**Table of ionisation energy, band gap and mean nearest-neighbour distance for sheets that contain aluminium**

The following entries cover 6 sheets that contain aluminium. Their ionisation energy, band gap and mean nearest-neighbour distance are calculated values, obtained with rVV10 in the unnamed plane-wave code.

```
crystal	form	ionisation energy (eV)	band gap (eV)	mean nearest-neighbour distance (Å)
Al2Si4O11	single layer	7.07	4.150	1.64
Al2Ge2Se5	single layer	5.48	0.225	2.69
AlB3P4	single layer	5.43	0.489	1.94
Al2Se5	4 layers	5.42	1.181	2.45
AlN	single layer	5.39	2.726	1.81
Al2GaTe3	2 layers	5.13	1.378	2.61
```

The band gap is largest for Al2Si4O11 and smallest for Al2Ge2Se5, the two values being 4.150 eV and 0.225 eV. The mean nearest-neighbour distance and the band gap broadly move in opposite directions: where the former is larger, the latter is usually smaller. Compared with AlB3P4, Al2GaTe3 has the larger mean nearest-neighbour distance (2.61 Å against 1.94 Å) and yet the larger band gap (1.378 eV against 0.489 eV).